**Films that contain platinum: density of states near the Fermi level and work function**

We calculate the density of states near the Fermi level and work function of 9 films that contain platinum with PBE, using VASP, and collect the results in the table below. All structures come from a prior relaxation with PBEsol.

| crystal | crystal structure | film | DOS within 0.2 eV of the Fermi level (states/eV per atom) | work function (eV) |
|---|---|---|---|---|
| Pt2Ge3(100) | Pnma | 8.2 Å | 0.6 | 4.795 |
| CoNiPt2(110) | Pmmm | 8.6 Å | 1.2 | 5.266 |
| FePt(110) | P4/mmm | 5.7 Å | 1.0 | 4.997 |
| MnPt3(111) | Cu3Au type | 4.5 Å | 1.1 | 5.172 |
| PdPt(101) | P4/mmm | 13.5 Å | 1.9 | 5.469 |
| PtRh4(311) | – | 11 Å, Pt at the surface | 1.4 | 5.304 |
| HfPtGe2(100) | Pmn2_1 | 7.6 Å | 0.6 | 4.340 |
| PtIr3(010) | Pmmn | 7.7 Å | 1.4 | 5.583 |
| TiPt3(111) | Cu3Au type | 13.5 Å | 0.4 | 5.196 |

As a rule, where the density of states near the Fermi level is higher, the work function is larger too. The tendency does not hold for FePt(110) and TiPt3(111). With 1.0 states/eV per atom against 0.4 states/eV per atom, FePt(110) has the higher density of states near the Fermi level, yet its work function (4.997 eV) is smaller than that of TiPt3(111) (5.196 eV). Of all crystals in the table, PdPt(101) has the highest density of states near the Fermi level (1.9 states/eV per atom) and TiPt3(111) the lowest (0.4 states/eV per atom).